Tabulated ionisation energy and minimum direct gap of single layers that contain tellurium

Listed below are 11 single layers that contain tellurium together with their ionisation energy and minimum direct gap. These values were obtained from PBE calculations in Quantum ESPRESSO 7.5.

```json
[
  {"crystal": "Hf3TeS5", "ionisation energy (eV)": 5.8, "minimum direct gap (eV)": 1.440},
  {"crystal": "InSbTe2Se", "ionisation energy (eV)": 5.2, "minimum direct gap (eV)": 0.683},
  {"crystal": "SnBiSbTe4", "ionisation energy (eV)": 5.0, "minimum direct gap (eV)": 0.830},
  {"crystal": "ScSbTe3", "ionisation energy (eV)": 5.1, "minimum direct gap (eV)": 0.967},
  {"crystal": "Bi2Sb2Te2SeS3", "ionisation energy (eV)": 5.4, "minimum direct gap (eV)": 0.723},
  {"crystal": "GaSbTe3", "ionisation energy (eV)": 4.8, "minimum direct gap (eV)": 0.527},
  {"crystal": "Sb2TeSe2", "ionisation energy (eV)": 5.5, "minimum direct gap (eV)": 0.990},
  {"crystal": "TeO2", "ionisation energy (eV)": 6.1, "minimum direct gap (eV)": 2.612},
  {"crystal": "Bi2TeSe2", "ionisation energy (eV)": 6.0, "minimum direct gap (eV)": 1.188},
  {"crystal": "Zr3TeS5", "ionisation energy (eV)": 5.9, "minimum direct gap (eV)": 1.248},
  {"crystal": "HfTeS", "ionisation energy (eV)": 5.3, "minimum direct gap (eV)": 0.699}
]
```

The minimum direct gap ranges from 0.527 eV for GaSbTe3 to 2.612 eV for TeO2. A tendency is apparent: where the ionisation energy is higher, the minimum direct gap is usually larger as well. This does not hold for InSbTe2Se and SnBiSbTe4. The ionisation energy is 5.2 eV for InSbTe2Se and 5.0 eV for SnBiSbTe4, whereas the minimum direct gap is 0.683 eV for InSbTe2Se and 0.830 eV for SnBiSbTe4, so that the minimum direct gap of InSbTe2Se is smaller. Separating the 6 crystals that contain antimony from the rest gives mean minimum direct gaps of 0.787 eV and 1.437 eV, respectively.